Crystals of space group F-43m that contain scandium: lattice parameter a, density and band gap

The numbers in this table are calculated, not measured: lattice parameter a, density and band gap for 7 crystals of space group F-43m that contain scandium, from PBEsol runs in the unnamed code. For the mean atomic mass, the formula is all we need, so it isn't a result of the calculations.

| crystal | a (Å) | density (g/cm³) | band gap (eV) | mean atomic mass (u) |
|---|---|---|---|---|
| LiScCo4Se8 | 10.184 | 5.78 | 0.6 | 65.7 |
| CaMg4Sc | 8.440 | 2.01 | 0.0 | 30.4 |
| BaCaScTaO6 | 8.093 | 6.26 | 3.1 | 49.9 |
| K2ScBO4 | 7.836 | 2.73 | 2.9 | 24.7 |
| YScFe4 | 6.987 | 6.96 | 0.0 | 59.5 |
| LiScAuSn | 6.615 | 8.43 | 0.0 | 91.9 |
| ScInPdPt | 6.491 | 11.20 | 0.0 | 115.3 |

In most cases the crystal with the larger lattice parameter a has the lower density. LiScCo4Se8 and CaMg4Sc don't fit this. The lattice parameter a of LiScCo4Se8 is larger (10.184 Å vs. 8.440 Å), but its density of 5.78 g/cm³ is higher than the 2.01 g/cm³ of CaMg4Sc. LiScCo4Se8 comes out with the largest lattice parameter a, 10.184 Å. The smallest lattice parameter a belongs to ScInPdPt, at 6.491 Å.